**Crystals that contain magnesium: volume per atom and density**

Calculated values of volume per atom and density for 20 crystals that contain magnesium follow. Method: PET-MAD-S 1.6, program: UPET. The column of mean atomic mass was taken from the formulas, not computed.

| crystal | volume per atom (Å³) | density (g/cm³) | mean atomic mass (u) |
|---|---|---|---|
| MgBe2P2 (P-3m1) | 14.36 | 2.4 | 20.86 |
| MgCl2 (rutile) | 21.84 | 2.4 | 31.74 |
| Mg6TeSeS4 (P3m1) | 24.90 | 2.7 | 40.05 |
| MgO (P6_3/mmc) | 11.00 | 3.0 | 20.15 |
| Na2Mg2SbAs (Pccm) | 24.95 | 3.2 | 48.55 |
| MgF2 (fluorite) | 9.91 | 3.5 | 20.77 |
| LiMg2Ag (Heusler) | 18.11 | 3.7 | 40.86 |
| Mg2GeSnAs2P2 (C2) | 24.92 | 3.8 | 56.47 |
| Mg3SbAs (P2/m) | 23.67 | 3.8 | 53.92 |
| MgZnO2 (Pmm2) | 11.82 | 4.3 | 30.42 |
| LaMg (CsCl type) | 31.58 | 4.3 | 81.61 |
| MgCdSi2As4 (I-4) | 23.69 | 4.3 | 61.57 |
| MgZn2Se3 (P3m1) | 23.89 | 4.5 | 65.33 |
| Mg2Zn3O5 (I-4m2) | 11.82 | 4.6 | 32.47 |
| Rb2MgZnF6 (P4/mmm) | 13.59 | 4.6 | 37.46 |
| Mg2Cd3Te5 (I-4m2) | 34.56 | 4.9 | 102.38 |
| MgZn2CdTe4 (Pmm2) | 31.33 | 5.2 | 97.23 |
| MgSnSe2 (R-3m) | 24.05 | 5.2 | 75.24 |
| CaMg2Bi2 (P-3m1) | 30.43 | 5.5 | 101.33 |
| Y2Mg3Ag5 (Amm2) | 22.09 | 5.9 | 79.01 |

A higher mean atomic mass tends to go with a larger volume per atom in this set. Compare Y2Mg3Ag5 with Na2Mg2SbAs: mean atomic mass 79.01 u and 48.55 u, volume per atom 22.09 Å³ and 24.95 Å³. Here the higher mean atomic mass comes with the smaller volume per atom. The volume per atom is largest for Mg2Cd3Te5 at 34.56 Å³ and smallest for MgF2 at 9.91 Å³. Averaged over the 3 crystals that contain oxygen, the volume per atom is 11.55 Å³. The remaining entries average 23.40 Å³.